# Point defects in crystals that contain sulfur: defect formation energy, gap between filled and empty levels, maximum shift of a host atom and outward shift of the neighbours

This table holds defect formation energy, gap between filled and empty levels, maximum shift of a host atom and outward shift of the neighbours of 10 point defects in crystals that contain sulfur. None of it is measured. I calculated everything with PBE+D3(BJ) in GPAW 26.7.0.

| crystal | crystal structure | defect | defect formation energy (eV) | gap between filled and empty levels (eV) | max. shift of a host atom (Å) | mean outward shift of neighbours (Å) |
|---|---|---|---|---|---|---|
| Sn4Se7S | Pm | Sn vacancy (site 1 of 4), cell of 23 atoms | 2.7 | 0.18 | 2.2 | -0.4 |
| Ga4SeS3 | P3m1 | Ga vacancy (site 1 of 4), cell of 31 atoms | 2.7 | 0.00 | 1.8 | -0.6 |
| ZrSeS | P3m1 | S vacancy, cell of 26 atoms | 3.6 | 0.00 | 0.3 | 0.3 |
| BiSbS3 | Cm | S vacancy (next to 2 Sb), cell of 29 atoms | 1.6 | 0.26 | 0.1 | -0.1 |
| Mo2TeSeS2 | P3m1 | Te-on-Mo antisite (next to 6 S), cell of 24 atoms | 5.1 | 0.00 | 0.1 | 0.1 |
| WMoSe2S2 | P3m1 | W vacancy (next to 6 Se), cell of 35 atoms | 4.9 | 0.00 | 0.1 | -0.1 |
| W2Se3S | P3m1 | S vacancy, cell of 23 atoms | 3.8 | 0.44 | 0.1 | 0.0 |
| SnSeS | P3m1 | Se-on-Sn antisite (site 1 of 2), cell of 24 atoms | 1.8 | 0.64 | 0.0 | 0.0 |
| ZrSn2Se2S4 | P3m1 | S-on-Se antisite (next to 3 Sn), cell of 36 atoms | -0.3 | 0.51 | 0.0 | 0.0 |
| WMoS4 | R3m | W-on-Mo antisite, cell of 24 atoms | 0.1 | 0.81 | 0.0 | 0.0 |

Where the maximum shift of a host atom is larger, the gap between filled and empty levels is mostly smaller. Compare the Sn vacancy in Sn4Se7S and the Te-on-Mo antisite in Mo2TeSeS2. The maximum shift of a host atom of the Sn vacancy in Sn4Se7S is larger (2.2 Å against 0.1 Å), but its gap between filled and empty levels, 0.18 eV, is larger than that of the Te-on-Mo antisite in Mo2TeSeS2, 0.00 eV. Defect energies are for neutral defects, with atoms exchanged with the pure elements.